### Calculated minimum direct gaps of crystals of three elements

I calculated the minimum direct gaps of 18 crystals of three elements with r2SCAN in the unnamed plane-wave code and list the results in the table below. Before these calculations, I relaxed the crystal structures with a different method, PBEsol. The column of mean atomic masses reflects only the composition given by each formula, not the calculations.

```
crystal               minimum direct gap (eV)  mean atomic mass (u)
YTaO4 (P2/c)                            4.977                    56
Na2ClF (R-3m)                           4.995                    25
Zr4TiO10 (R-3m)                         2.535                    38
ScB2N3 (P3m1)                           1.686                    18
Ba2ZnH6 (I4/mmm)                        3.046                    38
Na2SnO2 (P2_12_12_1)                    2.729                    39
GaBiS3 (R3c)                            1.177                    75
GaCuSe2 (I-42d)                         0.583                    73
Pb4SeS3 (R-3m)                          0.543                   125
LaNbO4 (P-4m2)                          2.408                    49
AlCuSe2 (R-3m)                          2.126                    62
SiGe3O8 (C2)                            4.453                    31
Zn2SeS (P-4m2)                          2.234                    60
Zn2CdO3 (Imm2)                          0.563                    49
Ca3CdO4 (P4/mmm)                        2.772                    37
WMoO6 (Amm2)                            1.733                    47
LiAlO2 (R-3m)                           7.500                    16
Cd10Se9S (Cm)                           1.110                    93
```

A higher mean atomic mass mostly goes along with a smaller minimum direct gap in this set. Compare YTaO4 and ScB2N3. The mean atomic mass of YTaO4 is higher (56 u against 18 u), but its minimum direct gap is larger (4.977 eV against 1.686 eV), contrary to the tendency. The minimum direct gap ranges from 0.543 eV for Pb4SeS3 to 7.500 eV for LiAlO2.